The table lists the calculated band gap, mean nearest-neighbour distance, surface energy and ionisation energy of 7 films that contain fluorine, obtained with PBEsol+D3 in SIESTA 5.4.2.

```
crystal      crystal structure    film  band gap (eV)  mean nearest-neighbour distance (Å)  surface energy (J/m²)  ionisation energy (eV)
Li4NF(001)              I4_1/a   9.8 Å            1.3                               1.8959                  1.212                    2.08
BaIF(100)               P4/nmm  11.5 Å            4.1                               2.8756                  0.535                    4.91
Sn2IF3(110)               Cmcm   4.1 Å            2.9                               2.3191                  0.291                    5.69
CaCdF4(100)               Pmmn   7.8 Å            3.9                               2.2703                  0.859                    6.88
ZnF2(110)               rutile  10.2 Å            3.4                               1.9820                  0.854                    7.95
MgF2(100)               rutile   9.4 Å            6.3                               1.9663                  1.026                    9.23
NaAsF6(001)              Fm-3m   8.1 Å            4.8                               1.8360                  0.163                    9.71
```

Crystals with a higher ionisation energy generally have a larger band gap. The tendency does not hold for ZnF2(110) and BaIF(100): the ionisation energy of ZnF2(110) is higher (7.95 eV against 4.91 eV), while its band gap is smaller (3.4 eV against 4.1 eV). The ionisation energy ranges from 2.08 eV for Li4NF(001) to 9.71 eV for NaAsF6(001).